Effective hole mass, minimum direct gap and volume per atom for a set of crystals of three elements

This table lists 10 crystals of three elements with their effective hole mass, minimum direct gap and volume per atom. All values were calculated with HSE06 in VASP.

```
crystal          structure  hole mass (mₑ)  minimum direct gap (eV)  volume per atom (Å³)
NaInS2               I-42d             0.7                     3.12                  26.9
Mg2PN3              Cmc2_1             1.1                     5.84                  10.7
AlAgS2                P3m1             0.7                     2.96                  18.4
Be4Te3Se             P-4m2             0.3                     2.60                  20.9
ScAuO2                R-3m             0.4                     3.00                  13.9
Zn3HgSe4             P-4m2             0.3                     1.47                  24.6
MgZnSe2             Pmc2_1             0.4                     2.94                  24.7
MgSiO3                 R-3             2.1                     8.31                   8.7
CsPbBr3   cubic perovskite             0.2                     2.31                  42.4
GaBN2                P-4m2             0.5                     4.89                   8.3
```

Across the table, a larger minimum direct gap is mostly found in crystals whose effective hole mass is larger. One exception is AlAgS2: its effective hole mass is larger than that of GaBN2 (0.7 mₑ against 0.5 mₑ), yet its minimum direct gap is smaller, at 2.96 eV against 4.89 eV. At the top end of the effective hole mass range stands MgSiO3 with 2.1 mₑ. The bottom end is CsPbBr3 with 0.2 mₑ.